## Calculated shear modulus and density of crystals of the CsCl type

The table below holds the shear modulus and density for 7 crystals of the CsCl type. All values are computed with RPBE in VASP 6.6.1.

| crystal | shear modulus (GPa) | density (g/cm³) |
|---|---|---|
| AlCo | 104.81 | 6.02 |
| AlRu | 104.18 | 7.73 |
| TiRu | 103.95 | 8.31 |
| RuSi | 103.76 | 8.37 |
| RuGe | 67.12 | 10.11 |
| ZnCu | 30.51 | 7.88 |
| ZnAu | 17.67 | 13.02 |

On the whole, a higher density goes with a lower shear modulus in this table. RuSi has a higher density than ZnCu (8.37 g/cm³ against 7.88 g/cm³), yet its shear modulus is higher (103.76 GPa against 30.51 GPa). The density is highest for ZnAu, at 13.02 g/cm³, and lowest for AlCo, at 6.02 g/cm³. For AlRu I get a density of 7.73 g/cm³ and for ZnCu one of 7.88 g/cm³, nearly the same. The shear modulus, however, is 104.18 GPa for AlRu and 30.51 GPa for ZnCu.